### Minimum direct gap, volume per atom and density for a set of crystals that contain magnesium

Calculations with rMS-RPBEl, carried out in VASP, yielded the minimum direct gap, volume per atom and density of the 9 crystals that contain magnesium shown in the table. Unlike the other columns, the mean atomic mass is derived directly from the formula rather than calculated.

```
crystal        structure  minimum direct gap (eV)  mean atomic mass (u)  volume per atom (Å³)  density (g/cm³)
MgP2O6              C2/m                      5.6                 20.25                  11.9             2.83
MgZnS2              P3m1                      2.8                 38.45                  21.8             2.93
Mg2Ge       antifluorite                      1.2                 40.41                  22.2             3.02
MgCdS2              P3m1                      2.4                 50.21                  24.8             3.36
MgHgS2              P3m1                      1.0                 72.25                  25.0             4.79
MgGeO3              Cmcm                      3.0                 28.99                   9.4             5.12
MgSb2O6             C2/m                      1.6                 40.42                  12.9             5.19
Mg2HfGeSe6            R3                      0.3                 77.36                  24.0             5.34
MgBi2O6             C2/m                      0.3                 59.81                  14.5             6.86
```

In the series MgZnS2 2.8 eV, MgCdS2 2.4 eV, MgHgS2 1.0 eV, one element is replaced by the next one down its group, and the minimum direct gap falls at each step. A general tendency is observed for the mean atomic mass to fall as the minimum direct gap rises. One departure is seen for MgCdS2, whose minimum direct gap of 2.4 eV is larger than the 1.2 eV of Mg2Ge, while its mean atomic mass of 50.21 u is higher than the 40.41 u of Mg2Ge.